Summary of computed refractive index at 193 nm and maximum zone-centre phonon frequency without LO shift for crystals of three elements

The table lists the refractive index at 193 nm and maximum zone-centre phonon frequency without LO shift of 8 crystals of three elements, calculated with rev-vdW-DF2 in VASP.

```
crystal           refractive index at 193 nm  max. phonon at Γ, no LO shift (cm⁻¹)
CdGeSe (P3m1)                           0.83                                 158.3
HgGeSe (P3m1)                           0.71                                 180.2
AgAuS2 (C2/m)                           1.49                                 308.4
In2Ge2O5 (P-3m1)                        1.51                                 478.3
Lu2Ge2O5 (P-3m1)                        2.03                                 486.8
Sc2Ge2O5 (P-3m1)                        1.92                                 527.6
Al2PN (Amm2)                            1.78                                 710.9
B2PN (Amm2)                             2.26                                1234.6
```

Of the crystals in the table, B2PN had the highest refractive index at 193 nm (2.26) and HgGeSe the lowest refractive index at 193 nm (0.71). When the crystals were compared pairwise, the one with the higher refractive index at 193 nm usually also had the higher maximum zone-centre phonon frequency without LO shift. The trend was broken by Lu2Ge2O5 and Al2PN: although the refractive index at 193 nm was higher for Lu2Ge2O5 (2.03) than for Al2PN (1.78), the maximum zone-centre phonon frequency without LO shift of Lu2Ge2O5 was lower, at 486.8 cm⁻¹ against 710.9 cm⁻¹.